**Films that contain germanium: mean nearest-neighbour distance and surface energy**

The table lists mean nearest-neighbour distance and surface energy for 8 films that contain germanium, calculated with PET-MAD-S 1.6 in UPET.

```
crystal,crystal structure,film,mean nearest-neighbour distance (Å),surface energy (J/m²)
Ti2SiGe3(001),P2/c,6.5 Å,2.56,1.6
LaScGe(100),I4/mmm,6.5 Å,2.94,1.3
Si2GeC(100),Pmn2_1,6.6 Å,1.97,0.8
CaGe2(11-20),P6_3mc,8.0 Å,2.65,0.9
MoSiGe(100),I4mm,9.8 Å,2.58,2.4
CaGeN2(110),I-42d,5.7 Å,1.96,1.4
TiTaSi2Ge2(100),C2,6.4 Å,2.57,1.8
TiVGe2(100),Imm2,8.0 Å,2.54,1.8
```

The mean nearest-neighbour distance is largest for LaScGe(100), at 2.94 Å, and smallest for CaGeN2(110), at 1.96 Å. Sorting by mean nearest-neighbour distance leaves the surface energy without a clear pattern. Mean nearest-neighbour distance barely separates Ti2SiGe3(001) from MoSiGe(100) (2.56 Å, 2.58 Å). Surface energy does: 1.6 J/m² against 2.4 J/m².